### Calculated effective hole mass, density and effective electron mass of crystals that contain cadmium

The table lists 9 crystals that contain cadmium with their effective hole mass, density and effective electron mass, all calculated with PBEsol in Quantum ESPRESSO 7.5.

| crystal | structure | hole mass (mₑ) | density (g/cm³) | electron mass (mₑ) |
|---|---|---|---|---|
| Cd5TeSe4 | I-4m2 | 0.114 | 5.680 | 0.04 |
| CdTe | zinc blende | 0.133 | 5.797 | 0.05 |
| Zn3CdSeS3 | R3m | 0.319 | 4.720 | 0.14 |
| CdZnS2 | Cm | 0.373 | 4.608 | 0.14 |
| Al2CdSe4 | I-4 | 0.390 | 4.540 | 0.18 |
| CdPbTe2 | R3m | 0.447 | 6.016 | 0.41 |
| Ca2Mg2CdO5 | Immm | 1.557 | 4.520 | 0.34 |
| Ca3MgCdO5 | Imm2 | 1.725 | 4.428 | 0.38 |
| MgCdGe2O6 | R3 | 2.132 | 5.951 | 0.26 |

Of the crystals in the table, CdPbTe2 has the highest density, 6.016 g/cm³, and Ca3MgCdO5 the lowest, 4.428 g/cm³. There is no clear connection here between the effective hole mass and the density.